Calculated maximum atomic spin moment and outward shift of the neighbours for point defects in crystals that contain sulfur

In this section we compare 9 point defects in crystals that contain sulfur. With PBEsol in GPAW, we calculate their maximum atomic spin moment and outward shift of the neighbours, which the table lists.

| crystal | crystal structure | defect | max. spin moment of an atom (μB) | mean outward shift of neighbours (Å) |
|---|---|---|---|---|
| Al2SeS | – | Al-on-Se antisite, sheet, cell of 36 atoms | 0.06 | 0.40 |
| LiGaS2 | Pna2_1 | Li-on-S antisite (site 1 of 2), cell of 32 atoms | 0.14 | 0.34 |
| FePS3 | – | P-on-Fe antisite, sheet, cell of 30 atoms | 0.08 | 0.15 |
| NaS | P6_3/mmc | S-on-Na antisite (site 2 of 2), cell of 32 atoms | 0.17 | 0.07 |
| LiAlS2 | R3m | Al vacancy, cell of 27 atoms | 0.25 | 0.01 |
| Mn2SeS | R-3m | S vacancy, cell of 27 atoms | 3.93 | -0.18 |
| GaS | – | Ga vacancy, sheet, cell of 35 atoms | 0.14 | -0.30 |
| MnGa2S4 | I-4 | Ga vacancy (site 2 of 2), cell of 34 atoms | 4.06 | -0.34 |
| Na3TaS4 | P-43m | Ta vacancy, cell of 31 atoms | 0.63 | -0.52 |

At 0.40 Å, the outward shift of the neighbours of the Al-on-Se antisite in Al2SeS is the largest outward shift of the neighbours in the table. The smallest outward shift of the neighbours belongs to the Ta vacancy in Na3TaS4, with -0.52 Å. Most crystals follow one pattern here: the larger the outward shift of the neighbours, the smaller the maximum atomic spin moment. Compared with the Ga vacancy in GaS, the Al vacancy in LiAlS2 goes against the trend. It has a larger outward shift of the neighbours, 0.01 Å instead of -0.30 Å, and still its maximum atomic spin moment of 0.25 μB is larger than the 0.14 μB of the Ga vacancy in GaS.